Crystals of two elements: minimum direct gaps

The following 13 crystals of two elements were calculated with r2SCAN in GPAW, and the table reports their minimum direct gaps. The crystal structures used here had previously been relaxed with rVV10. The mean atomic mass requires no calculation beyond the chemical formula of each crystal.

| crystal | structure | minimum direct gap (eV) | mean atomic mass (u) |
|---|---|---|---|
| BN | P-6m2 | 5.07 | 12 |
| BN | P6_3/mmc | 4.22 | 12 |
| AlN | P6_3/mmc | 3.12 | 20 |
| GaN | P6_3/mmc | 2.05 | 42 |
| GeS | Pnma | 1.56 | 52 |
| MoSe2 | R3m | 1.44 | 85 |
| MoSe2 | P6_3/mmc | 1.39 | 85 |
| GeTe | wurtzite | 1.35 | 100 |
| GeSe | Pnma | 1.21 | 76 |
| MoTe2 | P6_3/mmc | 1.00 | 117 |
| GeTe | Pnma | 0.69 | 100 |
| GeTe | rock salt | 0.41 | 100 |
| GeS | rock salt | 0.16 | 52 |

The minimum direct gaps and mean atomic masses broadly run against each other: where the minimum direct gap is larger, the mean atomic mass is mostly lower. One departure concerns GeTe (wurtzite) and GeS (rock salt). The minimum direct gap is 1.35 eV for GeTe (wurtzite) and 0.16 eV for GeS (rock salt), while the mean atomic mass is 100 u and 52 u respectively, so the mean atomic mass of GeTe (wurtzite) is higher despite the larger minimum direct gap.

A mean minimum direct gap of 3.62 eV is found for the 4 crystals that contain nitrogen, against 1.02 eV for all other entries. A consistent decrease of the minimum direct gap is seen down the group: GeS (Pnma) 1.56 eV, GeSe 1.21 eV, GeTe (Pnma) 0.69 eV. Of all entries, BN (P-6m2) shows the largest minimum direct gap (5.07 eV). At the other end stands GeS (rock salt), with 0.16 eV.